The table below gives the maximum atomic spin moment and outward shift of the neighbours of 6 calcium vacancies, all calculated with PBE in Quantum ESPRESSO.

| crystal | crystal structure | defect | max. spin moment of an atom (μB) | mean outward shift of neighbours (Å) |
|---|---|---|---|---|
| CaMnSi | P4/nmm | Ca vacancy, cell of 23 atoms | 2.111 | −0.012 |
| Ca2NF | R-3m | Ca vacancy, cell of 27 atoms | 0.450 | 0.225 |
| Ca2Ge | I4/mmm | Ca vacancy, +1.5% biaxial strain in the (001) plane, cell of 23 atoms | 0.193 | 0.114 |
| CaF2 | I4/mmm | Ca vacancy, +1% biaxial strain in the (001) plane, cell of 23 atoms | 0.176 | 0.188 |
| CaCuF4 | I4/mcm | Ca vacancy, cell of 23 atoms | 0.358 | 0.246 |
| CaZnF4 | I4_1/a | Ca vacancy, cell of 23 atoms | 0.219 | 0.296 |

Across these crystals, the maximum atomic spin moment says little about the outward shift of the neighbours.